# Calculated change in volume per atom and density of states near the Fermi level of silver-doped crystals

For 13 silver-doped crystals, change in volume per atom and density of states near the Fermi level were calculated with PBE, using the unnamed code.

\begin{tabular}{lrrrr}
\hline
crystal & crystal structure & defect & change in volume (\%) & DOS within 0.4 eV of the Fermi level (states/eV per atom) \\
\hline
SrHg & CsCl type & Ag-doped, cell of 32 atoms & -0.373 & 0.7 \\
Au3Pt5 & I4/mmm & Ag-doped, cell of 32 atoms & -0.110 & 0.9 \\
Os & hcp & Ag-doped, cell of 36 atoms & 0.459 & 0.6 \\
TiPt & Pmma & Ag-doped, cell of 32 atoms & 0.508 & 1.0 \\
TaRe & Cmmm & Ag-doped, cell of 32 atoms & 0.546 & 0.6 \\
TiVSiGe & Pmm2 & Ag-doped, cell of 32 atoms & 0.806 & 0.8 \\
HfTiSi2 & Pmc2\_1 & Ag-doped, cell of 32 atoms & 1.010 & 0.4 \\
Al4CuIr & R-3m & Ag-doped, cell of 24 atoms & 1.313 & 0.4 \\
Al2Ir & P4/mmm & Ag-doped, cell of 24 atoms & 1.634 & 0.4 \\
Al2CoNi & Heusler & Ag-doped, cell of 32 atoms & 2.310 & 0.5 \\
GeFe2O4 & spinel & Ag-doped, cell of 28 atoms & 3.858 & 0.5 \\
CoNi4Si10 & Immm & Ag-doped, cell of 30 atoms & 3.931 & 0.3 \\
La2CuO4 & Cmce & Ag-doped, cell of 28 atoms & 6.370 & 0.1 \\
\hline
\end{tabular}

The change in volume per atom and the density of states near the Fermi level tend to move in opposite directions: a larger change in volume per atom mostly comes with a lower density of states near the Fermi level. Ag-doped TiPt does not fit this trend. Its change in volume per atom is larger than that of Ag-doped SrHg (0.508 % against −0.373 %), yet its density of states near the Fermi level is higher (1.0 states/eV per atom against 0.7 states/eV per atom). Averaged over the 3 crystals that contain titanium, the density of states near the Fermi level is 0.7 states/eV per atom. The remaining crystals average 0.5 states/eV per atom.